# Crystals of space group P2_1: lattice parameter b and Poisson's ratio

Using PBEsol in the unnamed code, we obtained the lattice parameter b and Poisson's ratio of 12 crystals of space group P2_1. The table shows them.

```
crystal     b (Å)  Poisson's ratio
SiSn       6.9371           0.2086
SiGe       6.8179           0.1889
ZnH4SeN2   6.3864           0.2565
Ru2TeSe3   6.0419           0.2401
SiC        5.8148           0.2413
LuTaO4     5.1470           0.2814
Mg2SiSnN4  5.1387           0.2754
SiGeN2O    4.9868           0.1879
Re2SiGe    4.8202           0.3330
Ru2SiGe    4.7618           0.2964
NbAlO4     4.7224           0.2901
Co2SiGe    4.4755           0.2866
```

The Poisson's ratio is highest for Re2SiGe, at 0.3330, and lowest for SiGeN2O, at 0.1879. In most cases, a higher Poisson's ratio goes with a smaller lattice parameter b. An exception is ZnH4SeN2. Its Poisson's ratio of 0.2565 is higher than the 0.1879 of SiGeN2O. Its lattice parameter b of 6.3864 Å is larger than the 4.9868 Å of SiGeN2O. Another exception involves Re2SiGe and Co2SiGe. Re2SiGe has the higher Poisson's ratio, with 0.3330 compared with 0.2866 for Co2SiGe. Even so, its lattice parameter b of 4.8202 Å is larger than the 4.4755 Å of Co2SiGe. With similar Poisson's ratios of 0.1889 and 0.1879, SiGe and SiGeN2O still differ in lattice parameter b, at 6.8179 Å and 4.9868 Å.